**Gallium-doped crystals that contain phosphorus: calculated substitution energy, gap between filled and empty levels, change in volume per atom and distance to the site's neighbours**

The table lists the substitution energy, gap between filled and empty levels, change in volume per atom and distance to the site's neighbours of 14 gallium-doped crystals that contain phosphorus, calculated with PBEsol in VASP.

```
crystal     crystal structure                                                                defect  substitution energy (eV)  gap between filled and empty levels (eV)  change in volume (%)  mean distance to neighbours (Å)
In2AsP                    R3m                                            Ga-doped, cell of 28 atoms                    -0.290                                     0.081                -1.687                            2.438
Al3AsP2                  P3m1                                            Ga-doped, cell of 24 atoms                     0.373                                     1.250                -0.116                            2.380
AlP               zinc blende                                            Ga-doped, cell of 32 atoms                     0.363                                     1.454                -0.102                            2.363
Al2AsP                    R3m                                            Ga-doped, cell of 28 atoms                     0.353                                     1.268                -0.094                            2.407
Al6As5P                    Cm                                            Ga-doped, cell of 36 atoms                     0.296                                     1.330                -0.056                            2.443
AlInAsP                  P3m1                                            Ga-doped, cell of 36 atoms                     0.315                                     0.676                -0.050                            2.455
AlInP2                  P-4m2                                            Ga-doped, cell of 32 atoms                     0.400                                     1.500                -0.028                            2.381
Al4As3P                   R3m    Ga-doped, +3% biaxial strain in the (0001) plane, cell of 32 atoms                     0.366                                     1.027                -0.018                            2.464
Al2In3As4P                R3m                                            Ga-doped, cell of 30 atoms                     0.280                                     0.326                -0.010                            2.498
Al2PN                    P3m1  Ga-doped, −0.5% biaxial strain in the (0001) plane, cell of 36 atoms                     1.206                                     0.000                 0.131                            2.119
NiSi3P4                  Fmm2  Ga-doped, +0.75% biaxial strain in the (110) plane, cell of 32 atoms                    -0.058                                     0.000                 0.212                            2.328
ZnSiAsP                    Cc                                            Ga-doped, cell of 32 atoms                     0.401                                     0.000                 0.563                            2.380
Zn3P2S8                 P-4n2                                            Ga-doped, cell of 26 atoms                     1.616                                     0.000                 2.558                            2.464
B2PN                      R3m                                            Ga-doped, cell of 52 atoms                     4.353                                     0.000                 2.742                            1.857
```

If the table is divided, the 9 crystals that contain aluminium give a mean gap between filled and empty levels of 0.981 eV, and the others give 0.016 eV. A larger gap between filled and empty levels mostly goes with a smaller change in volume per atom. The tendency does not hold for Ga-doped AlInP2 compared with Ga-doped In2AsP. With gap between filled and empty levels values of 1.500 eV and 0.081 eV, their changes in volume per atom are -0.028 % and -1.687 %, so the change in volume per atom of Ga-doped AlInP2 is larger.

The energies listed are for neutral defects, with the pure elements as the source and sink of atoms.